## Computed mean nearest-neighbour distance and density, crystals of space group Pm that contain germanium

The table lists the mean nearest-neighbour distance and density of 11 crystals of space group Pm that contain germanium, calculated with PBEsol in Quantum ESPRESSO. The mean atomic masses were not computed but derived from the formulas.

| crystal | mean nearest-neighbour distance (Å) | mean atomic mass (u) | density (g/cm³) |
|---|---|---|---|
| NiPtSiGe | 2.3538 | 89 | 10.5 |
| Co2Pt2Si3Ge | 2.3177 | 83 | 10.4 |
| Hf2Ni2Si3Ge | 2.4347 | 79 | 8.8 |
| Co3PtSi2Ge2 | 2.3134 | 72 | 9.3 |
| Ni4SiGe3 | 2.3073 | 60 | 7.8 |
| Zr2Ni2Si3Ge | 2.4430 | 57 | 6.3 |
| Ni8Si3Ge | 2.3090 | 52 | 8.0 |
| CoNi3Si3Ge | 2.2660 | 49 | 6.8 |
| Ti2Ni2Si3Ge | 2.4000 | 46 | 5.7 |
| Ni8Si7Ge | 2.2720 | 46 | 6.4 |
| Si6GeSn | 2.3818 | 45 | 3.4 |

No crystal in the table exceeds the mean nearest-neighbour distance of Zr2Ni2Si3Ge, 2.4430 Å, and none falls below that of CoNi3Si3Ge, 2.2660 Å. Across these crystals, the mean atomic mass varies without a clear dependence on the mean nearest-neighbour distance.